Below are 10 crystals that contain selenium. The columns give their mean nearest-neighbour distance, Debye temperature, Young's modulus and Poisson's ratio. These values come from PET-OMat-S calculations in UPET.

```
crystal,structure,mean nearest-neighbour distance (Å),elastic Debye temperature (K),Young's modulus (GPa),Poisson's ratio
MgHgTeSe,Pmm2,2.7014,165,36.64,0.3390
Cd2Hg2TeSeS2,Amm2,2.6474,161,37.57,0.3557
Cd6Te3SeS2,Cm,2.6721,174,38.22,0.3453
Ge4SeS3,Cmmm,2.7296,327,86.36,0.2606
BeSe,wurtzite,2.2415,458,132.09,0.2081
Y3Au3Se5S,R3,2.6677,146,30.08,0.3479
BeCu2SnSe4,Aem2,2.3340,242,58.85,0.3274
Mg4Hg2Te4SeS,C2,2.6906,176,36.20,0.3396
MgCd5Te4Se2,P3m1,2.7737,166,35.54,0.3396
WSeO6,P2_1,1.7517,385,105.77,0.2456
```

BeSe has the highest Young's modulus in the table, at 132.09 GPa. Y3Au3Se5S has the lowest, at 30.08 GPa. The Debye temperature mostly grows with the Young's modulus. A few crystals may break this pattern. Cd2Hg2TeSeS2 and Mg4Hg2Te4SeS go against this tendency. Cd2Hg2TeSeS2 has the higher Young's modulus, 37.57 GPa against 36.20 GPa. Yet its Debye temperature is lower, 161 K against 176 K. Split the table by whether the crystals contain tellurium. The 5 that do have a mean Young's modulus of 36.83 GPa. The rest have 82.63 GPa.